## Mean nearest-neighbour distance and band gap of crystals of space group Cm that contain arsenic

SIESTA calculations with WC give the mean nearest-neighbour distance and band gap listed here for 7 crystals of space group Cm that contain arsenic. The mean atomic mass follows directly from the composition and was not calculated.

| crystal | mean nearest-neighbour distance (Å) | band gap (eV) | mean atomic mass (u) |
|---|---|---|---|
| AlGa7As5P3 | 2.4092 | 0.873 | 61.4 |
| AlGa2As3 | 2.4699 | 0.682 | 65.2 |
| Al6SbAs5 | 2.4815 | 1.042 | 54.9 |
| AlGa7Sb3As5 | 2.5057 | 0.000 | 78.4 |
| In6SbAs5 | 2.6588 | 0.000 | 98.8 |
| Ga5InSb3As3 | 2.5487 | 0.000 | 87.8 |
| Ga6SbAs5 | 2.4775 | 0.000 | 76.2 |

The mean nearest-neighbour distance is largest for In6SbAs5, at 2.6588 Å, and smallest for AlGa7As5P3, at 2.4092 Å. Where the mean atomic mass is higher, the mean nearest-neighbour distance is usually larger too. AlGa2As3 does not fit this trend. Its mean atomic mass is higher than that of Al6SbAs5 (65.2 u against 54.9 u), yet its mean nearest-neighbour distance is smaller (2.4699 Å against 2.4815 Å).